## Point defects in crystals that contain mercury: change in volume per atom and distance to the site's neighbours

Here we compare 14 point defects in crystals that contain mercury by their change in volume per atom and distance to the site's neighbours. Every value comes from a PBEsol calculation in VASP.

```
crystal      crystal structure                                                               defect  change in volume (%)  mean distance to neighbours (Å)
Cd3HgTe4                  P3m1                                                               25% Bi                 1.853                            3.063
CdHg4Te5                 I-4m2                                                               25% In                 3.223                            2.874
CuAgHgGeTe4                I-4                                           Cd-doped, cell of 40 atoms                -0.003                            2.831
HgCdSe2                  P-4m2                                                               25% Bi                 6.343                            2.824
Zn3Hg3TeSe5               P3m1                                                             6.67% Bi                 0.416                            2.804
HgZnTe2                  P-4m2                                                               25% Bi                 1.106                            2.757
MgHgSe2                   P3m1                                                             5.56% Sb                 1.177                            2.744
Cd2HgTe2Se                P3m1                                           Ag-doped, cell of 24 atoms                -1.237                            2.678
CdHg3Se4                 P-42m  Mg-doped, −0.5% biaxial strain in the (001) plane, cell of 32 atoms                -0.571                            2.583
HgGeSb2                    R3m                                                             12.5% Si                -5.204                            2.504
Cd2HgTe3                 I-4m2                                            P-doped, cell of 30 atoms                -2.419                            2.493
ZnHg4Se5                   R3m                                                             8.33% Ga                -0.695                            2.458
CdHgS2                     R3m                                           Ga-doped, cell of 28 atoms                -0.460                            2.322
CuHg3S4                   Pmm2                                                             8.33% Ga                -1.145                            2.313
```

HgCdSe2 with 25% Bi has the largest change in volume per atom in the table, 6.343 %, while HgGeSb2 with 12.5% Si has the smallest, -5.204 %. Where the distance to the site's neighbours is larger, the change in volume per atom tends to be larger too. The trend does not hold for Ag-doped Cd2HgTe2Se and Ga-doped CdHgS2. The distance to the site's neighbours of Ag-doped Cd2HgTe2Se (2.678 Å) exceeds that of Ga-doped CdHgS2 (2.322 Å), while the change in volume per atom of Ag-doped Cd2HgTe2Se (-1.237 %) is smaller than the -0.460 % of Ga-doped CdHgS2. Similar distances to the site's neighbours do not guarantee similar changes in volume per atom. HgCdSe2 with 25% Bi has 2.824 Å and 6.343 %, while Zn3Hg3TeSe5 with 6.67% Bi has 2.804 Å and 0.416 %.